Below are 9 crystals that contain tin with their elastic constant C13, Debye temperature, extinction coefficient at 589 nm and bulk modulus, each calculated with PBEsol using VASP.

| crystal | structure | C13 (GPa) | elastic Debye temperature (K) | extinction coefficient at 589 nm | bulk modulus (GPa) |
|---|---|---|---|---|---|
| Sr2ZrSnO6 | P4/mmm | 80 | 553.1 | 0.0 | 161.89 |
| SrCaSn2O6 | P4/mmm | 82 | 546.4 | 0.0 | 159.17 |
| Mg4ZnSnO6 | P-3m1 | 80 | 569.4 | 0.4 | 149.82 |
| Ba2SnO4 | I4/mmm | 73 | 374.6 | 0.0 | 109.88 |
| TiSnO3 | P4mm | 61 | 373.4 | 0.1 | 76.86 |
| ZnSnP2 | I-42d | 55 | 350.6 | 1.4 | 72.92 |
| Cu2ZnSnSe4 | I-42m | 56 | 246.2 | 0.8 | 65.97 |
| CdSnP2 | P-4m2 | 52 | 278.8 | 0.8 | 64.95 |
| Ca6SiSnO2 | P4/mmm | 30 | 467.4 | 1.7 | 62.53 |

Crystals that contain oxygen, 6 in this table, average 0.4 in extinction coefficient at 589 nm, while the others average 1.0. As a rule, the elastic constant C13 is lower where the extinction coefficient at 589 nm is higher, with some exceptions. Compare Mg4ZnSnO6 and Ba2SnO4. The extinction coefficient at 589 nm is higher for Mg4ZnSnO6 (0.4 against 0.0), but the elastic constant C13 of Mg4ZnSnO6 is higher (80 GPa against 73 GPa), contrary to the trend.